Below are 17 films with (110) faces that contain silicon with their work function and density of states near the Fermi level, each calculated with PBE using SIESTA 5.4.2. All calculations start from structures relaxed with PBEsol.

| crystal | crystal structure | film | work function (eV) | DOS within 0.2 eV of the Fermi level (states/eV per atom) |
|---|---|---|---|---|
| NiPdSi2(110) | P4mm | 6.8 Å | 4.712 | 0.329 |
| Al2Ni3Si(110) | – | 12 Å, Si at the surface | 4.777 | 0.398 |
| Nb2W3Si10(110) | – | 11 Å, Nb at the surface | 3.486 | 0.411 |
| HfTiSi4(110) | F222 | 4.2 Å | 3.356 | 0.434 |
| WSi2(110) | I4/mmm | 11.3 Å | 4.191 | 0.442 |
| TiSiGe(110) | F222 | 4.2 Å | 3.544 | 0.471 |
| Co3Ru2Si5(110) | P4/mmm | 8.1 Å | 4.654 | 0.504 |
| CoNiSi2(110) | Pmm2 | 8.6 Å | 4.752 | 0.560 |
| MgBeFe2Ni2Si2(110) | – | 8 Å, Mg at the surface | 3.302 | 0.585 |
| ZrTiSi4(110) | F222 | 8.5 Å | 3.666 | 0.598 |
| TiSi(110) | rock salt | 8.9 Å | 4.201 | 0.676 |
| TiTaSi4(110) | F222 | 4.1 Å | 3.885 | 0.704 |
| MnCo2Si(110) | Heusler | 3.9 Å | 4.446 | 0.880 |
| Ti2ZnSi(110) | Pmmm | 8.9 Å | 4.192 | 1.001 |
| Fe3Si(110) | Fm-3m | 3.9 Å | 4.569 | 1.083 |
| Mn2RuSi(110) | F-43m | 4.0 Å | 4.377 | 1.092 |
| VRuSi(110) | half-Heusler | 8.0 Å | 3.850 | 1.232 |

The work function spans from 3.302 eV for MgBeFe2Ni2Si2(110) to 4.777 eV for Al2Ni3Si(110). The work function and the density of states near the Fermi level do not show any clear connection across these crystals. A similar work function does not mean a similar density of states near the Fermi level. For WSi2(110) and Ti2ZnSi(110) the work function is 4.191 eV and 4.192 eV, but the density of states near the Fermi level is 0.442 states/eV per atom and 1.001 states/eV per atom.